# Computed band gap, surface energy and electron affinity for films with (11-20) faces

Each of the 9 films with (11-20) faces in the table was calculated with PBEsol using GPAW 26.7.0, and the columns give their band gap, surface energy and electron affinity.

| crystal | crystal structure | film | band gap (eV) | surface energy (J/m²) | electron affinity (eV) |
|---|---|---|---|---|---|
| Cs2HF(11-20) | R-3m | 4.3 Å | 2.497 | 0.2 | 0.6 |
| GaP(11-20) | wurtzite | 7.7 Å | 1.746 | 0.8 | 3.8 |
| Zn2CdTe2Se(11-20) | P3m1 | 8.5 Å | 1.600 | 0.2 | 3.8 |
| AlGa3Sb4(11-20) | P3m1 | 4.3 Å | 1.325 | 0.5 | 3.9 |
| AlInAsP(11-20) | R3m | 8.1 Å | 1.243 | 0.6 | 4.1 |
| SrCaO2(11-20) | P-6m2 | 8.5 Å | 1.083 | 1.2 | 1.3 |
| InBAsP(11-20) | P3m1 | 7.4 Å | 0.705 | 0.3 | 4.2 |
| Si3Ge2C(11-20) | P3m1 | 3.6 Å | 0.534 | 0.6 | 4.4 |
| AlCoO3(11-20) | R-3 | 4.8 Å | 0.163 | 2.1 | 5.8 |

- The band gap ranges from 0.163 eV for AlCoO3(11-20) to 2.497 eV for Cs2HF(11-20).
- As a rule, though not always, a crystal with a larger band gap has a smaller electron affinity.
- The trend does not hold for AlGa3Sb4(11-20) and SrCaO2(11-20). With 1.325 eV, AlGa3Sb4(11-20) has the larger band gap (against 1.083 eV for SrCaO2(11-20)), but its electron affinity is larger: 3.9 eV against 1.3 eV.